## Results for films with (010) faces that contain nitrogen: minimum direct gap, electron affinity and ionisation energy

Values of minimum direct gap, electron affinity and ionisation energy for 9 films with (010) faces that contain nitrogen are given below. They were calculated with the unnamed plane-wave code at the r2SCAN level. Before these calculations, all structures had been relaxed with PBE.

<table>
<tr><th>crystal</th><th>crystal structure</th><th>film</th><th>minimum direct gap (eV)</th><th>electron affinity (eV)</th><th>ionisation energy (eV)</th></tr>
<tr><td>Ga3InN4(010)</td><td>Cm</td><td>8.3 Å</td><td>1.35</td><td>4.4</td><td>5.8</td></tr>
<tr><td>GaIn3N4(010)</td><td>Cm</td><td>8.7 Å</td><td>0.73</td><td>4.8</td><td>5.6</td></tr>
<tr><td>AlWMo2N4(010)</td><td>Cm</td><td>6.2 Å</td><td>0.25</td><td>3.8</td><td>4.0</td></tr>
<tr><td>Sc3Al2N5(010)</td><td>Immm</td><td>4.4 Å</td><td>1.65</td><td>2.3</td><td>3.9</td></tr>
<tr><td>ScAlGaN3(010)</td><td>C2/c</td><td>9.3 Å</td><td>2.00</td><td>2.6</td><td>4.3</td></tr>
<tr><td>AlGaIn3As3N2(010)</td><td>Cm</td><td>5.8 Å</td><td>0.83</td><td>4.3</td><td>5.2</td></tr>
<tr><td>TaAlN2O(010)</td><td>Cc</td><td>9.2 Å</td><td>1.81</td><td>3.5</td><td>5.2</td></tr>
<tr><td>AlGaIn3Sb3N2(010)</td><td>Cm</td><td>8.0 Å</td><td>0.60</td><td>4.2</td><td>4.8</td></tr>
<tr><td>ScAlIn2N4(010)</td><td>Cm</td><td>8.6 Å</td><td>1.39</td><td>3.6</td><td>5.0</td></tr>
</table>

Of all crystals listed, GaIn3N4(010) has the largest electron affinity (4.8 eV) and Sc3Al2N5(010) the smallest (2.3 eV). A higher ionisation energy tends to go with a larger electron affinity. This is a tendency, not a strict rule. Compare TaAlN2O(010) with AlGaIn3Sb3N2(010). The ionisation energy is 5.2 eV for TaAlN2O(010) and 4.8 eV for AlGaIn3Sb3N2(010). The electron affinity is 3.5 eV for TaAlN2O(010) and 4.2 eV for AlGaIn3Sb3N2(010), so TaAlN2O(010) has the smaller electron affinity despite its higher ionisation energy. Mean electron affinity: 2.8 eV for the 3 crystals that contain scandium, 4.2 eV for the rest.